We calculated the band gap and Poisson's ratio of 8 crystals of space group Cmc2_1 with r2SCAN, running the calculations in the unnamed plane-wave code. The table gathers the results. The mean atomic mass is listed for convenience. It is taken from the formula, not from the calculations.

```
crystal	band gap (eV)	mean atomic mass (u)	Poisson's ratio
Ge2N2O	3.39	37.85	0.1934
Si2N2O	5.61	20.04	0.1999
MoP2	0.00	52.63	0.2011
Si2Ge3Sn	0.49	65.46	0.2083
ZrHf2AlN	0.00	97.84	0.2284
Al2GaN3	3.93	27.62	0.2468
Sr2ZnAsP	0.91	69.30	0.2495
Ti2N2O	2.44	27.95	0.3540
```

For mean atomic mass and Poisson's ratio, this table shows no clear relation. Compare Al2GaN3 and Ti2N2O. Their mean atomic mass is almost identical (27.62 u and 27.95 u), while their Poisson's ratio differs clearly (0.2468 and 0.3540). Of all the crystals listed, Ti2N2O has the highest Poisson's ratio and Ge2N2O the lowest Poisson's ratio, with 0.3540 and 0.1934.